Calculations with PBEsol+D3(BJ) in VASP 6.6.1 yielded the band gap and mean nearest-neighbour distance of 11 single layers, which are listed below.

```
crystal     band gap (eV)  mean nearest-neighbour distance (Å)
Al2CuS4             0.000                                2.239
Ag2O                0.000                                2.274
SiS2                1.284                                2.293
Ga2AgSbS5           0.000                                2.372
GaSe                2.143                                2.430
GeSeS               0.000                                2.460
AlGaIn2Se4          1.569                                2.538
GaInSe2             1.389                                2.540
Cs2O                0.964                                2.800
GeSnBi4Se8          0.000                                2.800
Bi2Se3              0.924                                2.869
```

For Ag2O and SiS2, the mean nearest-neighbour distance is almost equal (2.274 Å and 2.293 Å), but the band gap is 0.000 eV and 1.284 eV, respectively. Within this set, the band gap does not vary in any consistent way with the mean nearest-neighbour distance. Separating the 4 crystals that contain gallium from the others gives mean values of the band gap of 1.275 eV and 0.453 eV, respectively.